We report the density of states near the Fermi level and defect formation energy of 11 point defects in crystals that contain indium. The values were obtained from PBEsol calculations in Quantum ESPRESSO 7.5.

```
crystal,crystal structure,defect,DOS within 0.4 eV of the Fermi level (states/eV per atom),defect formation energy (eV)
LiIn,CsCl type,"Li-on-In antisite, cell of 32 atoms",0.31,-0.48
Zr2InC,P6_3/mmc,"N interstitial, cell of 33 atoms",0.36,-0.34
AlIn3Sb3As,R3m,"As-on-Al antisite, cell of 32 atoms",0.48,0.35
In2Bi,P-6m2,"In vacancy (11-fold site), cell of 26 atoms",0.48,0.47
In3Bi2Sb,P3m1,"Bi vacancy (site 1 of 2), cell of 23 atoms",0.29,1.72
La2InNi2,P4/mbm,"In vacancy, cell of 29 atoms",0.72,1.76
AlIn3SbN3,Pmm2,"Sb-on-Al antisite, cell of 32 atoms",0.15,2.05
Zr4AlInN2,P-6m2,"In vacancy, −2% biaxial strain in the (0001) plane, cell of 31 atoms",0.47,2.79
Cr6InSi,Pm-3,"Si vacancy, cell of 31 atoms",0.75,4.51
TaNbIn2N4,P-6m2,"In-on-Nb antisite, cell of 32 atoms",0.21,4.68
Al4In2PN5,P3m1,"In vacancy (4-fold site), cell of 35 atoms",0.23,5.16
```

Of all crystals listed, the Si vacancy in Cr6InSi has the highest density of states near the Fermi level (0.75 states/eV per atom), while the Sb-on-Al antisite in AlIn3SbN3 has the lowest density of states near the Fermi level (0.15 states/eV per atom). The density of states near the Fermi level does not follow the defect formation energy in any clear way here. Separating the 4 crystals that contain nitrogen from the rest gives mean density of states near the Fermi level values of 0.27 states/eV per atom and 0.48 states/eV per atom, respectively.